Listed here are 18 crystals that contain indium with their Debye temperature, entropy at 298 K, elastic constant C33 and bulk modulus, as calculated with PET-OMAD-S in UPET.

```json
[
  {"crystal": "AlGa2InAs4", "structure": "P-42m", "elastic Debye temperature (K)": 291.5, "entropy at 298 K (J/(K·mol of atoms))": 34, "C33 (GPa)": 90.3, "bulk modulus (GPa)": 61},
  {"crystal": "In2SbP", "structure": "R3m", "elastic Debye temperature (K)": 215.5, "entropy at 298 K (J/(K·mol of atoms))": 39, "C33 (GPa)": 93.1, "bulk modulus (GPa)": 50},
  {"crystal": "YScInN3", "structure": "P3m1", "elastic Debye temperature (K)": 557.5, "entropy at 298 K (J/(K·mol of atoms))": 21, "C33 (GPa)": 324.9, "bulk modulus (GPa)": 176},
  {"crystal": "KInSe2", "structure": "I4/mcm", "elastic Debye temperature (K)": 178.6, "entropy at 298 K (J/(K·mol of atoms))": 43, "C33 (GPa)": 71.7, "bulk modulus (GPa)": 22},
  {"crystal": "Al3InP4", "structure": "P-4m2", "elastic Debye temperature (K)": 416.7, "entropy at 298 K (J/(K·mol of atoms))": 24, "C33 (GPa)": 110.6, "bulk modulus (GPa)": 78},
  {"crystal": "Al2InAsP2", "structure": "P3m1", "elastic Debye temperature (K)": 353.6, "entropy at 298 K (J/(K·mol of atoms))": 28, "C33 (GPa)": 139.7, "bulk modulus (GPa)": 71},
  {"crystal": "Ga3InP4", "structure": "I-42m", "elastic Debye temperature (K)": 356.5, "entropy at 298 K (J/(K·mol of atoms))": 29, "C33 (GPa)": 109.8, "bulk modulus (GPa)": 75},
  {"crystal": "AlIn4P5", "structure": "I-4m2", "elastic Debye temperature (K)": 312.5, "entropy at 298 K (J/(K·mol of atoms))": 31, "C33 (GPa)": 94.7, "bulk modulus (GPa)": 68},
  {"crystal": "InBP2", "structure": "R3m", "elastic Debye temperature (K)": 404.7, "entropy at 298 K (J/(K·mol of atoms))": 23, "C33 (GPa)": 229.7, "bulk modulus (GPa)": 88},
  {"crystal": "AlGaIn2As4", "structure": "P-42m", "elastic Debye temperature (K)": 268.0, "entropy at 298 K (J/(K·mol of atoms))": 36, "C33 (GPa)": 85.0, "bulk modulus (GPa)": 59},
  {"crystal": "In2CdS4", "structure": "I-4", "elastic Debye temperature (K)": 219.4, "entropy at 298 K (J/(K·mol of atoms))": 34, "C33 (GPa)": 45.0, "bulk modulus (GPa)": 30},
  {"crystal": "In3SbAs2", "structure": "I-4m2", "elastic Debye temperature (K)": 210.1, "entropy at 298 K (J/(K·mol of atoms))": 41, "C33 (GPa)": 65.7, "bulk modulus (GPa)": 48},
  {"crystal": "GaInP2", "structure": "R3m", "elastic Debye temperature (K)": 322.0, "entropy at 298 K (J/(K·mol of atoms))": 30, "C33 (GPa)": 137.5, "bulk modulus (GPa)": 70},
  {"crystal": "AlIn2P3", "structure": "I-4m2", "elastic Debye temperature (K)": 332.4, "entropy at 298 K (J/(K·mol of atoms))": 29, "C33 (GPa)": 99.8, "bulk modulus (GPa)": 71},
  {"crystal": "Sc2InN3", "structure": "P3m1", "elastic Debye temperature (K)": 428.4, "entropy at 298 K (J/(K·mol of atoms))": 19, "C33 (GPa)": 222.0, "bulk modulus (GPa)": 139},
  {"crystal": "InAlN2", "structure": "R-3m", "elastic Debye temperature (K)": 666.1, "entropy at 298 K (J/(K·mol of atoms))": 17, "C33 (GPa)": 441.6, "bulk modulus (GPa)": 200},
  {"crystal": "ZnIn2Te4", "structure": "I-4", "elastic Debye temperature (K)": 172.3, "entropy at 298 K (J/(K·mol of atoms))": 45, "C33 (GPa)": 39.0, "bulk modulus (GPa)": 30},
  {"crystal": "AlIn2As3", "structure": "P3m1", "elastic Debye temperature (K)": 259.5, "entropy at 298 K (J/(K·mol of atoms))": 36, "C33 (GPa)": 108.1, "bulk modulus (GPa)": 57}
]
```

On the whole, the Debye temperature is higher where the bulk modulus is higher. In3SbAs2 has a higher bulk modulus than In2CdS4 (48 GPa against 30 GPa), yet its Debye temperature is lower: 210.1 K against 219.4 K.